# Maximum gap near the Fermi level, distance to the site's neighbours, change in volume per atom and substitution energy of mercury-doped crystals

The data set contains 12 mercury-doped crystals. For each, the maximum gap near the Fermi level, distance to the site's neighbours, change in volume per atom and substitution energy were calculated with PBEsol, using the unnamed code.

```
crystal,crystal structure,defect,max. gap near the Fermi level (eV),mean distance to neighbours (Å),change in volume (%),substitution energy (eV)
BeCdGe2P4,I-4,"Hg-doped, cell of 40 atoms",0.9,2.4806,0.0,0.333
Zn4CdTe4Se,Imm2,"Hg-doped, cell of 50 atoms",0.9,2.7335,0.1,0.595
CdSe,zinc blende,"Hg-doped, cell of 32 atoms",0.4,2.6543,0.2,0.748
Al2In5P7,R3m,"Hg-doped, cell of 42 atoms",0.9,2.5562,0.7,1.847
Al5In3P8,Cm,"Hg-doped, cell of 32 atoms",1.1,2.5151,1.0,2.099
ZnSiP2,I-42d,"Hg-doped, cell of 40 atoms",1.2,2.4884,1.1,0.935
ZnTe,wurtzite,"Hg-doped, cell of 36 atoms",1.1,2.7816,1.2,0.601
ZnAg2SiO4,Pc,"Hg-doped, cell of 32 atoms",0.3,2.2397,2.0,2.754
Ga4CdO7,C2/c,"Hg-doped, cell of 24 atoms",1.4,2.1713,2.0,5.834
TiZnO3,R-3,"Hg-doped, cell of 40 atoms",2.8,2.3092,2.3,2.930
LaAlO3,R-3c,"Hg-doped, cell of 70 atoms",3.3,2.1467,2.9,10.831
K2NaAlF6,Fm-3m,"Hg-doped, cell of 40 atoms",4.3,2.1438,5.9,11.094
```

Within the table, the maximum gap near the Fermi level is largest for Hg-doped K2NaAlF6, at 4.3 eV, and smallest for Hg-doped ZnAg2SiO4, at 0.3 eV. Crystals with a larger maximum gap near the Fermi level tend to have a larger change in volume per atom as well, although the relation is not strict. The tendency does not hold for Hg-doped Al5In3P8 and Hg-doped ZnAg2SiO4. Although the maximum gap near the Fermi level of Hg-doped Al5In3P8 is larger (1.1 eV compared with 0.3 eV), its change in volume per atom, 1.0 %, is smaller than that of Hg-doped ZnAg2SiO4, 2.0 %. Averaged over the 4 crystals that contain aluminium, the maximum gap near the Fermi level is 2.4 eV, while the remaining crystals average 1.1 eV. The defects are neutral, and their energies are for atoms exchanged with the pure elements.